**Films that contain tantalum: calculated surface energy and mean nearest-neighbour distance**

For 19 films that contain tantalum, the table reports surface energy and mean nearest-neighbour distance as obtained from calculations with EAM. These calculations were carried out in LAMMPS.

```
crystal         crystal structure    film  surface energy (J/m²)  mean nearest-neighbour distance (Å)
TaNi3(100)                   Pmmn   6.4 Å                  2.037                                2.466
Ta2Ni(101)                 I4/mcm   5.8 Å                  2.297                                2.545
TaCo3(111)             Cu3Au type   6.3 Å                  2.079                                2.548
Ta2Co(101)                 I4/mcm   5.8 Å                  2.290                                2.554
TaAl2Ni(100)                I-4m2   3.8 Å                  1.284                                2.628
TaWMo(110)                   Fmm2   3.9 Å                  2.665                                2.629
TaW6(10-10)                   R-3   3.4 Å                  2.845                                2.664
TaW5(100)                    P2/m  10.9 Å                  3.179                                2.690
TiTaAl8(110)                 P2/m   5.1 Å                  1.088                                2.702
Ta2WMo(010)                  Immm   4.6 Å                  2.182                                2.717
TaW(010)                     Cmmm   4.6 Å                  2.249                                2.727
Ti2TaW3(11-20)               P3m1   4.5 Å                  1.940                                2.752
Ti2TaMo3(010)                Cmmm   9.2 Å                  1.884                                2.753
TiTa3(110)                  Fm-3m   4.7 Å                  1.780                                2.753
TaW2(001)                    Fmmm  13.6 Å                  2.523                                2.759
Ta3Mo2(010)                  Fmmm   9.2 Å                  2.052                                2.761
TaMo(110)               CsCl type  13.6 Å                  2.157                                2.763
Ta4W(100)                    I4/m  10.9 Å                  2.446                                2.779
ZrTa(010)                    Cmmm  11.9 Å                  1.581                                2.913
```

No systematic trend links the surface energy to the mean nearest-neighbour distance in this set.